**Crystals of space group P6_3/mmc: mean nearest-neighbour distance, Debye temperature, maximum zone-centre phonon frequency without LO shift and elastic constant C33**

The table lists the mean nearest-neighbour distance, Debye temperature, maximum zone-centre phonon frequency without LO shift and elastic constant C33 of 10 crystals of space group P6_3/mmc, all calculated with PBEsol in the unnamed code.

```
crystal    mean nearest-neighbour distance (Å)  elastic Debye temperature (K)  max. phonon at Γ, no LO shift (cm⁻¹)  C33 (GPa)
ThCd3                                    3.079                         164.54                                   150     128.83
TiAg3                                    2.840                         262.64                                   210     220.82
GaInS3                                   2.445                         299.86                                   369     143.16
Al3Rh                                    2.495                         451.37                                   387     313.15
ScTi2N                                   2.316                         536.28                                   566     229.03
Ti2AlB                                   2.354                         602.07                                   616     225.88
Nb2RuC                                   2.310                         430.57                                   648     467.87
TiNb2AlC2                                2.267                         658.70                                   670     337.06
TiAlMo2C2                                2.218                         657.91                                   726     387.11
Pb3BPO3                                  2.033                         216.86                                  1185      44.14
```

The table shows a tendency for the elastic constant C33 to rise along with the Debye temperature. An exception appears between Ti2AlB (Debye temperature 602.07 K, elastic constant C33 225.88 GPa) and Nb2RuC (Debye temperature 430.57 K, elastic constant C33 467.87 GPa). The Debye temperature is higher for Ti2AlB, but its elastic constant C33 is lower. The 3 crystals that contain carbon have a mean elastic constant C33 of 397.35 GPa, the others one of 186.43 GPa. Nb2RuC reaches the highest elastic constant C33 in the table (467.87 GPa), while Pb3BPO3 has the lowest (44.14 GPa).